# Calculated band gap, electron affinity and ionisation energy of films that contain aluminium

Calculations with HSE06@PBE in GPAW give the band gap, electron affinity and ionisation energy for each of the 7 films that contain aluminium in the table. The crystal structures were relaxed beforehand with r2SCAN.

| crystal | crystal structure | film | band gap (eV) | electron affinity (eV) | ionisation energy (eV) |
|---|---|---|---|---|---|
| Al3Ga3Sb2As4(010) | Cm | 18.8 Å | 1.17 | 3.83 | 5.0 |
| AlGa2SbAs2(100) | I-4m2 | 8.2 Å | 1.38 | 3.71 | 5.1 |
| Al4AsP3(010) | Cm | 7.9 Å | 2.09 | 4.00 | 6.1 |
| AlGa5N6(10-10) | P31m | 4.8 Å | 2.57 | 3.81 | 6.4 |
| AlBN2(010) | Cm | 5.3 Å | 3.21 | 2.65 | 5.9 |
| AlGa2N3(100) | Cmc2_1 | 9.5 Å | 3.51 | 3.27 | 6.8 |
| AlN(10-10) | wurtzite | 13.6 Å | 4.02 | 2.52 | 6.5 |

There is a general trend in the table. When the electron affinity is larger, the band gap is in most cases smaller. An exception can be seen in Al4AsP3(010) and Al3Ga3Sb2As4(010). With an electron affinity of 4.00 eV against 3.83 eV, Al4AsP3(010) has the larger electron affinity, and still its band gap is larger: 2.09 eV against 1.17 eV for Al3Ga3Sb2As4(010). The largest electron affinity belongs to Al4AsP3(010), at 4.00 eV. The smallest electron affinity belongs to AlN(10-10), at 2.52 eV.